For 13 crystals that contain aluminium I ran PBEsol calculations in the unnamed plane-wave code. The table shows the resulting minimum direct gap, Young's modulus and maximum zone-centre phonon frequency without LO shift.

| crystal | structure | minimum direct gap (eV) | Young's modulus (GPa) | max. phonon at Γ, no LO shift (cm⁻¹) |
|---|---|---|---|---|
| LiAlCo4Se8 | F-43m | 0.38 | 94 | 364.3 |
| Al2In2SbP3 | Amm2 | 0.55 | 85 | 412.6 |
| AlGa2In3P6 | P31m | 0.96 | 98 | 409.3 |
| Al3AgAs2Se2 | P-4m2 | 1.00 | 68 | 392.4 |
| AlInAsP | Pmm2 | 1.03 | 90 | 399.4 |
| AlInCu2O4 | C2/m | 1.15 | 147 | 705.3 |
| AlGa4InP6 | R3 | 1.23 | 117 | 436.2 |
| Al2CdTe4 | P-42m | 1.54 | 43 | 344.9 |
| AlInP2 | R3m | 1.54 | 97 | 418.0 |
| AlIn3O6 | R3 | 1.85 | 202 | 627.1 |
| ScAlIn2O6 | P-6m2 | 2.45 | 189 | 731.9 |
| Al2Ga2SiO8 | C2/m | 3.56 | 234 | 899.8 |
| AlN | rock salt | 5.63 | 531 | 463.5 |

AlN has the highest Young's modulus in the table at 531 GPa, and Al2CdTe4 has the lowest Young's modulus at 43 GPa. In general, the Young's modulus and the maximum zone-centre phonon frequency without LO shift go up together here. Where the Young's modulus is higher, the maximum zone-centre phonon frequency without LO shift tends to be higher too. I'd point to AlN and ScAlIn2O6 as one exception. The Young's modulus is 531 GPa for AlN and 189 GPa for ScAlIn2O6, while the maximum zone-centre phonon frequency without LO shift is 463.5 cm⁻¹ for AlN and 731.9 cm⁻¹ for ScAlIn2O6, so the maximum zone-centre phonon frequency without LO shift of AlN is lower despite its higher Young's modulus.